Calculated band gap and maximum atomic spin moment of crystals of space group I4/m that contain oxygen

This table contains band gap and maximum atomic spin moment of 6 crystals of space group I4/m that contain oxygen. The values come from r2SCAN calculations run in GPAW 26.7.0.

```
crystal    band gap (eV)  max. spin moment of an atom (μB)
NiWPb2O6             2.3                               1.7
Sr2NiWO6             2.2                               1.7
Sr2NiSeO6            1.1                               1.7
Sr2ZrRuO6            0.0                               1.5
Sr2HfRuO6            0.0                               1.5
Sr2TiRuO6            0.0                               1.5
```

Crystals with a larger maximum atomic spin moment tend to have a larger band gap as well.